Sheets that contain antimony: energy above the bulk, band gap, layer spacing and mean nearest-neighbour distance

Listed below are 8 sheets that contain antimony. For each, the energy above the bulk, band gap, layer spacing and mean nearest-neighbour distance were obtained by calculation with PBE+D3(BJ) in GPAW 26.7.0.

```
crystal	energy above the bulk (J/m²)	band gap (eV)	layer spacing (Å)	mean nearest-neighbour distance (Å)
Sb2IBrO2	0.32	1.070	8.669	2.58
Bi2Sb2Te2Se3S	0.41	0.623	9.629	2.85
NbSbSe4	0.45	0.000	5.871	2.60
TaSbSe4	0.46	0.000	6.198	2.62
VSbC2	0.46	0.252	6.910	2.00
TiSbTe2Se2	0.48	0.000	6.146	2.66
Sb2As2Te5Se	0.48	0.397	9.728	2.85
NbSbTe4	0.55	0.000	7.260	2.87
```

A larger layer spacing goes, as a rule, with a larger band gap. The tendency does not hold for Sb2As2Te5Se and Sb2IBrO2. With a layer spacing of 9.728 Å, Sb2As2Te5Se exceeds Sb2IBrO2 (8.669 Å), but the band gap of Sb2As2Te5Se, 0.397 eV, is smaller than that of Sb2IBrO2, 1.070 eV.